This table lists band gap and mean nearest-neighbour distance for 13 films that contain indium. All values were calculated with PBE in VASP.

| crystal | crystal structure | film | band gap (eV) | mean nearest-neighbour distance (Å) |
|---|---|---|---|---|
| MgGaInO4(11-20) | R3m | 6.8 Å | 1.660 | 1.97 |
| AlIn4P5(100) | Imm2 | 8.3 Å | 1.408 | 2.48 |
| Sc3InN4(010) | C2/m | 6.5 Å | 0.969 | 2.09 |
| Sc2AlInN4(010) | C2/m | 7.9 Å | 0.633 | 2.06 |
| InCuTe2(110) | I-42d | 6.7 Å | 0.540 | 2.61 |
| InCuSe2(11-20) | R3m | 6.2 Å | 0.365 | 2.45 |
| InAg(100) | C2/m | 9.6 Å | 0.000 | 2.98 |
| NaIn2(10-11) | P6/mmm | 5.5 Å | 0.000 | 3.13 |
| GaInPt(110) | half-Heusler | 8.8 Å | 0.000 | 2.62 |
| InSe(010) | Pnnm | 5.6 Å | 0.000 | 2.80 |
| Al2InN3(10-10) | P-3m1 | 10.5 Å | 0.000 | 1.97 |
| Al3In(110) | Pmmm | 4.8 Å | 0.000 | 2.91 |
| ZnIn2(101) | I4/mcm | 10.8 Å | 0.000 | 2.87 |

Where the band gap is larger, the mean nearest-neighbour distance is usually smaller. InCuTe2(110) and Al2InN3(10-10) are one exception to this. The band gap of InCuTe2(110) is larger (0.540 eV against 0.000 eV). Its mean nearest-neighbour distance is larger (2.61 Å against 1.97 Å).